## Values of Young's modulus, maximum zone-centre phonon frequency without LO shift, minimum optical phonon frequency and bulk modulus for crystals of two elements

We calculated Young's modulus, maximum zone-centre phonon frequency without LO shift, minimum optical phonon frequency and bulk modulus for 14 crystals of two elements. The method was PBE and the program was GPAW. The results are collected in the table below.

| crystal | Young's modulus (GPa) | max. phonon at Γ, no LO shift (cm⁻¹) | min. optical phonon at Γ (cm⁻¹) | bulk modulus (GPa) |
|---|---|---|---|---|
| K3Bi (P6_3/mmc) | 15.1 | 123.26 | 27.4 | 11 |
| CdTe (wurtzite) | 35.7 | 135.25 | 28.7 | 36 |
| Ba2O3 (I4_1md) | 59.5 | 861.62 | 43.1 | 55 |
| LaSn3 (Cu3Au type) | 71.8 | 137.51 | 52.8 | 56 |
| Sn5C3 (P-43m) | 94.2 | 459.22 | 70.7 | 81 |
| SiGe (Pmna) | 131.9 | 477.54 | 72.6 | 75 |
| PtRe (Pmma) | 349.3 | 176.86 | 73.6 | 316 |
| AlAg3 (Cu3Au type) | 77.1 | 186.11 | 86.2 | 98 |
| WO2 (rutile) | 391.2 | 703.81 | 143.3 | 291 |
| GeO2 (rutile) | 316.7 | 803.37 | 147.1 | 214 |
| NiAs2 (fluorite) | 80.2 | 166.83 | 157.0 | 114 |
| LaB6 (Pm-3m) | 316.8 | 1258.78 | 182.9 | 175 |
| Mg2Ge (antifluorite) | 97.8 | 248.18 | 209.0 | 50 |
| WSi2 (I4/mmm) | 440.9 | 435.39 | 253.1 | 219 |

For the Young's modulus, the two ends of the range are WSi2 and K3Bi. WSi2 sits at the top with 440.9 GPa, and K3Bi sits at the bottom with 15.1 GPa. The Young's modulus and the bulk modulus tend to move together. A crystal with a higher Young's modulus usually has a higher bulk modulus as well. SiGe and NiAs2 go against this tendency. SiGe has the higher Young's modulus of the two (131.9 GPa and 80.2 GPa), but its bulk modulus of 75 GPa is lower than that of NiAs2, which is 114 GPa.